For 11 crystals that contain lead we compute the band gap and mean nearest-neighbour distance with r2SCAN+rVV10, using the unnamed plane-wave code, and collect the results in the table below. We derive the mean atomic mass from the formula alone, not from the calculations.

| crystal | mean atomic mass (u) | band gap (eV) | mean nearest-neighbour distance (Å) |
|---|---|---|---|
| SiPbN2 (P3m1) | 65.8 | 1.2 | 1.879 |
| HfPbO4 (I4_1md) | 74.9 | 1.3 | 2.094 |
| Si4Ge5Pb2C (P3m1) | 75.2 | 0.0 | 2.373 |
| SrPbO2 (P4mm) | 81.7 | 1.7 | 2.361 |
| HfPbO3 (cubic perovskite) | 86.7 | 2.9 | 2.231 |
| Si5Pb3 (Pmm2) | 95.3 | 0.0 | 2.493 |
| ScPbAsBr2 (P-6m2) | 97.4 | 1.3 | 2.863 |
| GePb5C4 (R3m) | 115.7 | 0.0 | 2.333 |
| PbBr2 (P3m1) | 122.3 | 2.9 | 3.041 |
| Pb6Te3SeS2 (Pmmm) | 147.4 | 0.4 | 3.070 |
| PbTe (Cmcm) | 167.4 | 0.9 | 3.008 |

For SrPbO2 the mean nearest-neighbour distance is 2.361 Å, for GePb5C4 it is 2.333 Å, almost the same. The band gap, in contrast, differs clearly: 1.7 eV and 0.0 eV. The data reveal no systematic link between the mean nearest-neighbour distance and the band gap.